The table lists the change in volume per atom and distance to the site's neighbours of 16 zirconium-doped crystals, calculated with SevenNet-0+D3(BJ) in SevenNet.

| crystal | crystal structure | defect | change in volume (%) | mean distance to neighbours (Å) |
|---|---|---|---|---|
| BaSrTi2O6 | Imm2 | Zr-doped, cell of 40 atoms | 2.64 | 2.088 |
| K2TaNbO6 | R3m | Zr-doped, cell of 40 atoms | 1.83 | 2.103 |
| LiTaO3 | R3c | Zr-doped, cell of 40 atoms | 0.93 | 2.101 |
| LiNbO3 | R3c | Zr-doped, cell of 40 atoms | 0.71 | 2.110 |
| ScIn3N4 | Pm-3m | Zr-doped, cell of 32 atoms | 0.68 | 2.288 |
| HfTiPb2O6 | Pmm2 | Zr-doped, cell of 40 atoms | 0.67 | 2.109 |
| Hf2SiGeO8 | I-4 | Zr-doped, cell of 24 atoms | 0.67 | 2.217 |
| SrSnO3 | Pnma | Zr-doped, cell of 40 atoms | 0.56 | 2.103 |
| HfNb3O6 | R-3 | Zr-doped, cell of 40 atoms | 0.38 | 2.120 |
| HfSeS | P-3m1 | Zr-doped, cell of 24 atoms | 0.18 | 2.578 |
| Hf3SeS5 | P3m1 | Zr-doped, cell of 36 atoms | 0.14 | 2.567 |
| YScTa2O8 | P2 | Zr-doped, cell of 48 atoms | -0.07 | 2.152 |
| InAs | zinc blende | Zr-doped, cell of 54 atoms | -0.18 | 2.589 |
| LuTa2InO8 | P2 | Zr-doped, cell of 48 atoms | -0.27 | 2.141 |
| InSe | P-6m2 | Zr-doped, cell of 32 atoms | -0.88 | 2.622 |
| YScInN3 | P3m1 | Zr-doped, cell of 24 atoms | -1.73 | 2.303 |

Where the distance to the site's neighbours is larger, the change in volume per atom tends to be smaller. The tendency does not hold for Zr-doped ScIn3N4 against Zr-doped HfNb3O6. With a distance to the site's neighbours of 2.288 Å against 2.120 Å, Zr-doped ScIn3N4 still has a change in volume per atom of 0.68 %, which is larger than the 0.38 % of Zr-doped HfNb3O6. Averaged over the 5 crystals that contain indium, the change in volume per atom is -0.48 %, against 0.79 % for the others. A near-equal distance to the site's neighbours (2.088 Å against 2.109 Å) does not give Zr-doped BaSrTi2O6 and Zr-doped HfTiPb2O6 a similar change in volume per atom. It is 2.64 % for Zr-doped BaSrTi2O6 and 0.67 % for Zr-doped HfTiPb2O6. Zr-doped BaSrTi2O6 has the largest change in volume per atom in the table, 2.64 %. Zr-doped YScInN3 has the smallest change in volume per atom, -1.73 %.